### Properties of crystals of space group R3 that contain oxygen: lattice parameter a and elastic constant C13

Listed here are 14 crystals of space group R3 that contain oxygen together with their lattice parameter a and elastic constant C13. All values were obtained from PBEsol calculations carried out in the unnamed code.

```
crystal     a (Å)  C13 (GPa)
AlGa3O6    4.9441     127.94
Ni3SeO6    4.9724     132.87
ScAlGa2O6  5.0158     121.77
Mg2HfSiO6  5.0583      74.25
ScGaO3     5.2388      81.96
Sc2GaInO6  5.2927     123.13
MgHf2ZnO6  5.3106      90.87
LuAlIn2O6  5.3729     106.22
GeSb2O6    5.3796      15.39
YAlIn2O6   5.4147     100.91
Li7NbO6    5.5206      63.81
LaLuSc2O6  5.5936      91.73
PbSb2O6    5.6224      21.18
SnSb2O6    5.6262       2.70
```

Across the table, the elastic constant C13 is usually lower where the lattice parameter a is larger. Against this tendency, the elastic constant C13 of LuAlIn2O6 is higher than that of Mg2HfSiO6, 106.22 GPa as opposed to 74.25 GPa, even though LuAlIn2O6 has the larger lattice parameter a of the two (5.3729 Å as opposed to 5.0583 Å). YAlIn2O6 likewise departs from the trend. Its lattice parameter a (5.4147 Å) is larger than that of ScGaO3 (5.2388 Å), while its elastic constant C13, at 100.91 GPa, is higher than the 81.96 GPa of ScGaO3. The 3 crystals that contain antimony have a mean elastic constant C13 of 13.09 GPa, compared with 101.41 GPa for the rest.